The formation energy, density of states near the Fermi level and density reported here for 8 crystals that contain iridium are calculated values. They were obtained with the unnamed plane-wave code, using r2SCAN. The mean atomic mass is not a calculated quantity. It follows directly from the chemical formula.

| crystal | formation energy (eV/atom) | mean atomic mass (u) | DOS within 0.2 eV of the Fermi level (states/eV per atom) | density (g/cm³) |
|---|---|---|---|---|
| Al3CuIr (P3m1) | -0.658 | 67 | 0.19 | 7.34 |
| AlIrBi2O6 (P4/mmm) | -1.357 | 73 | 0.20 | 10.46 |
| Ti2IrSi2 (P4/mbm) | -0.968 | 69 | 0.47 | 7.84 |
| NbAl2Ir (I-4m2) | -0.529 | 85 | 0.57 | 9.21 |
| IrRuSi2 (P4/mmm) | -0.431 | 87 | 0.59 | 11.33 |
| TiCuIrW (P4mm) | -0.168 | 122 | 0.67 | 13.97 |
| PdIrRu2Si2 (P-6m2) | -0.280 | 93 | 0.80 | 11.46 |
| IrRu3 (Cu3Au type) | 0.024 | 124 | 0.89 | 15.01 |

In general, a higher density of states near the Fermi level is accompanied by a higher mean atomic mass. This trend is not followed by Ti2IrSi2 and AlIrBi2O6. For Ti2IrSi2, the density of states near the Fermi level is 0.47 states/eV per atom and the mean atomic mass is 69 u, while for AlIrBi2O6 they are 0.20 states/eV per atom and 73 u. Thus the density of states near the Fermi level of Ti2IrSi2 is higher, but its mean atomic mass is lower. A mean density of states near the Fermi level of 0.32 states/eV per atom is obtained for the 3 crystals that contain aluminium, compared with 0.68 states/eV per atom for the rest.